# Results for crystals that contain carbon, density of states near the Fermi level and Fermi velocity

Below you'll find density of states near the Fermi level and Fermi velocity of 12 crystals that contain carbon, as calculated with LDA in GPAW 26.7.0. For the structures themselves, a prior relaxation with r2SCAN was used. Unlike the other columns, the mean atomic mass follows from the formula alone.

| crystal | DOS within 0.2 eV of the Fermi level (states/eV per atom) | mean atomic mass (u) | mean Fermi velocity (×10⁵ m/s) |
|---|---|---|---|
| TiCrC2 (R-3m) | 0.5 | 31.0 | 2.714 |
| LiMoC2 (R-3m) | 0.4 | 31.7 | 4.363 |
| ZrVCN (R3m) | 0.5 | 42.0 | 3.898 |
| VMoC2 (R-3m) | 0.6 | 42.7 | 5.075 |
| VWC2 (P-6m2) | 0.5 | 64.7 | 4.714 |
| ZrHfCN (R3m) | 0.2 | 73.9 | 8.362 |
| TaC (P6_3/mmc) | 0.4 | 96.5 | 6.238 |
| TaC (rock salt) | 0.3 | 96.5 | 9.597 |
| Hf2AlC (Imm2) | 0.6 | 99.0 | 2.875 |
| TaWSiC (R3m) | 0.7 | 101.2 | 4.148 |
| GePb2C (R3m) | 0.2 | 124.8 | 5.554 |
| Hf2TaC (Imm2) | 0.8 | 137.5 | 2.794 |

Of all entries, TaC (rock salt) shows the highest Fermi velocity, 9.597 ×10⁵ m/s, and TiCrC2 the lowest, 2.714 ×10⁵ m/s. In general, a higher density of states near the Fermi level goes with a lower Fermi velocity in this table. Against the tendency, TaWSiC and TiCrC2 stand the other way round in Fermi velocity: TaWSiC has the higher density of states near the Fermi level (0.7 states/eV per atom vs. 0.5 states/eV per atom), but a Fermi velocity of 4.148 ×10⁵ m/s, which is higher than 2.714 ×10⁵ m/s.